Below are 9 crystals that contain manganese. Their maximum atomic spin moments come from calculations with LDA in SIESTA. The crystal structures were relaxed with r2SCAN before these calculations. The mean atomic mass follows from the formula alone. It is not a result of the calculations.

```
crystal             mean atomic mass (u)  max. spin moment of an atom (μB)
Cs2MnS2 (Ibam)                      77.0                             4.423
Mn6AlNi (Pm-3)                      51.9                             2.496
Sr4MnPdO6 (C2/m)                    50.7                             3.213
Mn3Si (Fm-3m)                       48.2                             1.955
MnCu2GeS4 (Pmn2_1)                  47.9                             4.248
BaSrMn2O6 (P-3m1)                   43.1                             2.566
MnCu2SiS4 (Pmn2_1)                  42.3                             4.268
SrMn7O12 (Im-3)                     33.2                             3.773
MnHO2 (Pmn2_1)                      22.0                             3.626
```

The maximum atomic spin moment does not tell us much about the mean atomic mass in this table. There is no clear pattern. The 3 crystals that contain sulfur have a mean maximum atomic spin moment of 4.313 μB. For the rest, the mean is 2.938 μB.